This table reports calculated minimum direct gap, ionisation energy and electron affinity for 6 sheets that contain phosphorus. All values come from r2SCAN+D3(BJ) calculations performed in VASP. Prior to these calculations, all structures were relaxed with PBE+D3(BJ).

```
crystal           form  minimum direct gap (eV)  ionisation energy (eV)  electron affinity (eV)
AsP           3 layers                     0.22                   4.484                    4.26
SiP2      single layer                     1.57                   5.604                    4.07
Ge2AsP    single layer                     1.90                   5.650                    3.79
P2Se3     single layer                     2.27                   5.687                    3.59
AlB3P2N2  single layer                     2.61                   5.469                    3.52
ZnPS3         3 layers                     2.80                   6.286                    3.64
```

- The ionisation energy ranges from 4.484 eV for AsP to 6.286 eV for ZnPS3.
- On the whole, a larger minimum direct gap is accompanied by a higher ionisation energy.
- AlB3P2N2 and Ge2AsP go against this tendency. AlB3P2N2 has the larger minimum direct gap of the two (2.61 eV against 1.90 eV). Yet its ionisation energy is lower: 5.469 eV against 5.650 eV.